For 17 point defects in crystals that contain sulfur we calculated the change in volume per atom, substitution energy and maximum gap near the Fermi level with PBEsol in the unnamed code, and the table collects the results.

```
crystal      crystal structure                                                                defect  change in volume (%)  substitution energy (eV)  max. gap near the Fermi level (eV)
KY2CuS4                   Cmcm                                            Cl-doped, cell of 32 atoms                -0.385                      0.32                                 0.8
Zn5Be2Se3S4                R3m                                             I-doped, cell of 42 atoms                 1.179                      2.43                                 1.6
AlAgHg2S4                I-42m                                            In-doped, cell of 32 atoms                 0.916                     -0.19                                 0.5
Zn3CdSO3                    Pm   Ga-doped, +1.5% biaxial strain in the (001) plane, cell of 32 atoms                -1.549                     -0.82                                 0.2
Cd3SeS2                     Cm                                             P-doped, cell of 36 atoms                -0.753                      2.10                                 0.7
CaZrS3                    Pnma                                            Se-doped, cell of 40 atoms                 0.622                      0.48                                 0.4
Cd2HgS3                   Imm2  In-doped, −0.75% biaxial strain in the (001) plane, cell of 30 atoms                 0.917                      0.53                                 0.4
Ga2S3                       Cc                                            Ge-doped, cell of 30 atoms                 1.160                      1.88                                 0.8
SrSO3                   P2_1/m                                            Se-doped, cell of 30 atoms                 1.414                      1.59                                 4.1
ZrP2S6                  P4_2/m                                            Sn-doped, cell of 36 atoms                 3.544                      1.69                                 1.5
InAg2BiS4               Pmn2_1                                            Si-doped, cell of 32 atoms                -3.622                     -0.05                                 0.9
Ag2GeS3                 Cmc2_1                                            Br-doped, cell of 48 atoms                 1.444                      0.28                                 0.2
Cd4Hg2SeS5                  Cm                                            Cl-doped, cell of 36 atoms                 1.867                      0.16                                 0.3
CdSbS2Br                  C2/m                                            Bi-doped, cell of 30 atoms                 3.095                      1.36                                 1.4
Cu2SiS3                     Cc                                             V-doped, cell of 36 atoms                 0.431                     -0.29                                 0.4
NaCrS2                    R-3m                                            Br-doped, cell of 28 atoms                 2.182                      0.82                                 0.8
Sr2MgB2S6                 C2/m                                             N-doped, cell of 33 atoms                -0.900                      1.52                                 1.0
```

Roughly speaking, the crystals that have the higher substitution energy are also the ones with the larger maximum gap near the Fermi level, though there are exceptions. P-doped Cd3SeS2 and Bi-doped CdSbS2Br go against the trend. P-doped Cd3SeS2 has the higher substitution energy of the two (2.10 eV versus 1.36 eV), but its maximum gap near the Fermi level of 0.7 eV is smaller than the 1.4 eV we get for Bi-doped CdSbS2Br.